## Values of lattice parameter c and density of states near the Fermi level for crystals of space group R3 that contain selenium

Here we look at 6 crystals of space group R3 that contain selenium. For each one the table gives lattice parameter c and density of states near the Fermi level, calculated with rev-vdW-DF2 using VASP.

```
crystal	c (Å)	DOS within 0.2 eV of the Fermi level (states/eV per atom)
Ni2Sb2Se3S3	19.541	0.6
Ni2Bi2Se3S3	19.053	0.7
ZrPtMoSe6	18.219	0.5
Co2P2Se3S3	18.160	0.2
HfPtMoSe6	18.079	0.8
TiPtMoSe6	17.959	0.5
```

The largest lattice parameter c in this set belongs to Ni2Sb2Se3S3, and the smallest lattice parameter c belongs to TiPtMoSe6. Their values are 19.541 Å and 17.959 Å. The lattice parameter c and the density of states near the Fermi level show no clear relation in this table.

Averaged over the 3 crystals that contain sulfur, the lattice parameter c is 18.918 Å. Averaged over all other crystals, it is 18.086 Å. A useful pair is ZrPtMoSe6 and Co2P2Se3S3. Their lattice parameter c is almost equal (18.219 Å and 18.160 Å), but the density of states near the Fermi level is 0.5 states/eV per atom for ZrPtMoSe6 and 0.2 states/eV per atom for Co2P2Se3S3. Consider the series TiPtMoSe6 17.959 Å, ZrPtMoSe6 18.219 Å, HfPtMoSe6 18.079 Å. Only one element changes, moving down a group, but the lattice parameter c neither rises nor falls all the way.